Listed below are the net spin moments per atom of 17 crystals that contain chromium, as obtained from calculations at the LDA level with SIESTA. The calculations were performed on structures that had been relaxed with PBE beforehand. The mean atomic mass requires no calculation of the kind reported here, since it is fixed by the chemical formula.

```json
[
  {"crystal": "Li2CrO3 (Cc)", "net moment per atom (μB)": 0.333, "mean atomic mass (u)": 19},
  {"crystal": "Cr2CdSe4 (spinel)", "net moment per atom (μB)": 0.857, "mean atomic mass (u)": 76},
  {"crystal": "Cr4AlCuS8 (F-43m)", "net moment per atom (μB)": 0.855, "mean atomic mass (u)": 40},
  {"crystal": "VCrO3 (R3c)", "net moment per atom (μB)": 0.200, "mean atomic mass (u)": 30},
  {"crystal": "TiCrMoN3 (P3m1)", "net moment per atom (μB)": 0.350, "mean atomic mass (u)": 40},
  {"crystal": "LiCrC2O6 (R32)", "net moment per atom (μB)": 0.300, "mean atomic mass (u)": 18},
  {"crystal": "CrNiAs (P-62m)", "net moment per atom (μB)": 0.975, "mean atomic mass (u)": 62},
  {"crystal": "Nb3CrN4 (R-3m)", "net moment per atom (μB)": 0.276, "mean atomic mass (u)": 48},
  {"crystal": "NaCrSeS (R3m)", "net moment per atom (μB)": 0.750, "mean atomic mass (u)": 47},
  {"crystal": "ZrHfCrN3 (P3m1)", "net moment per atom (μB)": 0.332, "mean atomic mass (u)": 61},
  {"crystal": "CrPtAs (P-62m)", "net moment per atom (μB)": 1.058, "mean atomic mass (u)": 107},
  {"crystal": "NbCrMo4N6 (P3m1)", "net moment per atom (μB)": 0.000, "mean atomic mass (u)": 51},
  {"crystal": "Ti2CrN3 (Immm)", "net moment per atom (μB)": 0.325, "mean atomic mass (u)": 32},
  {"crystal": "CrAgTe2 (R3m)", "net moment per atom (μB)": 0.756, "mean atomic mass (u)": 104},
  {"crystal": "Ca2TiCrO6 (P4/mmm)", "net moment per atom (μB)": 0.195, "mean atomic mass (u)": 28},
  {"crystal": "CrGeTe2 (Pnnm)", "net moment per atom (μB)": 1.000, "mean atomic mass (u)": 95},
  {"crystal": "CrSb (NiAs type)", "net moment per atom (μB)": 1.392, "mean atomic mass (u)": 87}
]
```

Among the crystals in the table, CrSb has the largest net spin moment per atom, at 1.392 μB, and NbCrMo4N6 has the smallest net spin moment per atom, at 0.000 μB. Crystals with a larger net spin moment per atom tend to have a higher mean atomic mass as well, although the trend is not without exceptions.

An exception is Li2CrO3. Its net spin moment per atom (0.333 μB) is larger than that of NbCrMo4N6 (0.000 μB), yet its mean atomic mass, 19 u, is lower than the 51 u of NbCrMo4N6. Cr4AlCuS8 and ZrHfCrN3 likewise do not follow the tendency. Cr4AlCuS8 shows the larger net spin moment per atom, 0.855 μB compared with 0.332 μB for ZrHfCrN3, but its mean atomic mass, 40 u, is lower than the 61 u of ZrHfCrN3. For NaCrSeS the net spin moment per atom is 0.750 μB, for CrAgTe2 it is 0.756 μB, practically the same. Their mean atomic mass, however, is 47 u and 104 u respectively.